Bulk modulus, minimum optical phonon frequency, maximum zone-centre phonon frequency without LO shift and density across a set of crystals that contain cobalt

The workflow computed bulk modulus, minimum optical phonon frequency, maximum zone-centre phonon frequency without LO shift and density for 10 crystals that contain cobalt. It used PET-OMat-S as the method and UPET as the program. The results are collected in the following table.

```
crystal      structure  bulk modulus (GPa)  min. optical phonon at Γ (cm⁻¹)  max. phonon at Γ, no LO shift (cm⁻¹)  density (g/cm³)
MgCdCo2O4         P3m1                 108                            26.13                                   573              4.9
MgCo3O4           Amm2                 114                            62.40                                   561              4.3
CoPt2RuSi8        P2/m                 149                            67.22                                   383              7.1
MnFe4Co3            Pm                 158                           159.35                                   309              8.2
Al3CoNiRu         P4mm                 171                           134.47                                   368              6.7
Al3CoRh4          P3m1                 176                            54.21                                   371              8.3
Hf2CoNi3Si4       C222                 177                            95.33                                   510              8.7
CoNiCuIr          Pmm2                 188                           117.19                                   252             12.9
TiTa2Co9        P4/mmm                 217                            98.41                                   275             11.0
Nb3Co6NiW3          Cm                 224                            85.12                                   355             12.0
```

Of all crystals in the table, MgCdCo2O4 has the highest maximum zone-centre phonon frequency without LO shift, with 573 cm⁻¹. CoNiCuIr has the lowest, with 252 cm⁻¹. As a rule, the density is lower in crystals whose maximum zone-centre phonon frequency without LO shift is higher. Compare Hf2CoNi3Si4 with Al3CoNiRu. The maximum zone-centre phonon frequency without LO shift is 510 cm⁻¹ for Hf2CoNi3Si4 and 368 cm⁻¹ for Al3CoNiRu, so it is higher for Hf2CoNi3Si4. The density is 8.7 g/cm³ for Hf2CoNi3Si4 and 6.7 g/cm³ for Al3CoNiRu, which is higher for Hf2CoNi3Si4.

The results say nothing about whether every crystal can be made. Some of these crystals exist only on paper.